### Bulk modulus and Young's modulus for a set of crystals of space group Imm2

Listed: bulk modulus and Young's modulus of 11 crystals of space group Imm2, computed with PBEsol in VASP.

| crystal | bulk modulus (GPa) | Young's modulus (GPa) |
|---|---|---|
| In2Se2S | 23.8 | 33.3 |
| ZnSiO3 | 213.9 | 248.4 |
| Al2InSbAs2 | 60.0 | 79.4 |
| AlIn2P2N | 91.0 | 102.5 |
| Si7GeSn2 | 76.6 | 114.7 |
| In3SbP2 | 56.8 | 71.0 |
| Ga2In3As2P3 | 67.4 | 89.7 |
| TaVP2 | 199.6 | 297.8 |
| Al2Ga2InP5 | 81.7 | 113.6 |
| Mg2Zn2CdO5 | 127.0 | 94.8 |
| Al3BiAs2 | 60.8 | 83.4 |

Of all entries, TaVP2 has the highest Young's modulus (297.8 GPa) and In2Se2S the lowest (33.3 GPa). A tendency is seen: as the Young's modulus rises, the bulk modulus mostly rises with it. Against this trend, the bulk modulus of Si7GeSn2 (76.6 GPa) is lower than that of Mg2Zn2CdO5 (127.0 GPa), even though the Young's modulus of Si7GeSn2 (114.7 GPa) is higher than that of Mg2Zn2CdO5 (94.8 GPa). Averaged over the 6 crystals that contain indium, the Young's modulus is 81.6 GPa. Over the remaining crystals it is 167.8 GPa.